The following table holds formation energy, mean nearest-neighbour distance and band gap of 12 crystals of two elements, as computed with revPBE+D3(BJ) in Quantum ESPRESSO 7.5.

```
crystal,structure,formation energy (eV/atom),mean nearest-neighbour distance (Å),band gap (eV)
Mg2Pb,antifluorite,-0.014,2.9233,0.000
InAs,rock salt,-0.042,2.8276,0.000
CdO,rock salt,-1.018,2.3683,0.000
InSb,rock salt,0.024,3.0183,0.000
Mg2Sb,antifluorite,-0.089,2.9144,0.000
Mg2Si,antifluorite,-0.158,2.6945,0.161
SrO,rock salt,-2.842,2.5762,3.428
CaO,rock salt,-3.094,2.3896,3.745
MgO,rock salt,-2.829,2.0980,5.009
SiO2,rutile,-2.657,1.7622,5.630
SiO2,P3_121,-2.706,1.6200,6.167
SiO2,I4_1/amd,-2.574,1.7599,6.369
```

Replacing one element by the next heavier member of its group lowers the band gap each time: MgO 5.009 eV, CaO 3.745 eV, SrO 3.428 eV. The table shows the mean nearest-neighbour distance mostly running against the band gap: larger band gap, smaller mean nearest-neighbour distance. Not every pair follows the pattern. For Mg2Si and CdO, the band gaps are 0.161 eV and 0.000 eV, so Mg2Si has the larger band gap, yet the mean nearest-neighbour distances are 2.6945 Å and 2.3683 Å, and the mean nearest-neighbour distance of Mg2Si is the larger one. We split the table: 7 crystals contain oxygen and average 4.335 eV for the band gap, the remaining ones 0.032 eV. The band gaps here come from revPBE+D3(BJ), which usually gives smaller gaps than measurement.